### Computed maximum shift of a host atom, defect formation energy and outward shift of the neighbours for antimony vacancies

This table holds maximum shift of a host atom, defect formation energy and outward shift of the neighbours for 9 antimony vacancies, all calculated in VASP 6.6.1 at the rev-vdW-DF2 level.

| crystal | crystal structure | defect | max. shift of a host atom (Å) | defect formation energy (eV) | mean outward shift of neighbours (Å) |
|---|---|---|---|---|---|
| ScGe2SbTe5 | P3m1 | Sb vacancy, cell of 35 atoms | 0.214 | 1.2 | -0.101 |
| GeSb2Te4 | R3m | Sb vacancy (site 2 of 2), cell of 27 atoms | 0.402 | 1.0 | -0.055 |
| GeSb2Te3Se | R3m | Sb vacancy (site 1 of 2), cell of 27 atoms | 0.205 | 1.5 | -0.029 |
| GeSb2Se4 | R3m | Sb vacancy (site 1 of 2), cell of 27 atoms | 0.160 | 1.4 | -0.014 |
| SnBiSbTe4 | R3m | Sb vacancy, cell of 27 atoms | 0.203 | 1.5 | -0.010 |
| GeSb2S4 | R3m | Sb vacancy (site 2 of 2), cell of 27 atoms | 0.373 | 1.0 | 0.073 |
| Sb4Te2Se3S | Cm | Sb vacancy (site 3 of 4), cell of 29 atoms | 0.197 | 1.9 | 0.084 |
| SbS | P-3m1 | Sb vacancy (site 1 of 3), cell of 35 atoms | 0.324 | 1.2 | 0.091 |
| BiSb3Te3Se3 | R3m | Sb vacancy (site 3 of 3), cell of 29 atoms | 0.214 | 2.2 | 0.117 |

For the 4 crystals that contain selenium, the mean defect formation energy comes to 1.8 eV. The other crystals give 1.2 eV. Defect formation energy and maximum shift of a host atom tend to move in opposite directions: where defect formation energy is higher, maximum shift of a host atom is usually smaller. The tendency does not hold for the Sb vacancy in BiSb3Te3Se3 and the Sb vacancy in GeSb2Se4. Despite a higher defect formation energy (2.2 eV against 1.4 eV), the Sb vacancy in BiSb3Te3Se3 has a larger maximum shift of a host atom, 0.214 Å against 0.160 Å. The defect energies are for neutral defects, with atoms exchanged with the pure elements.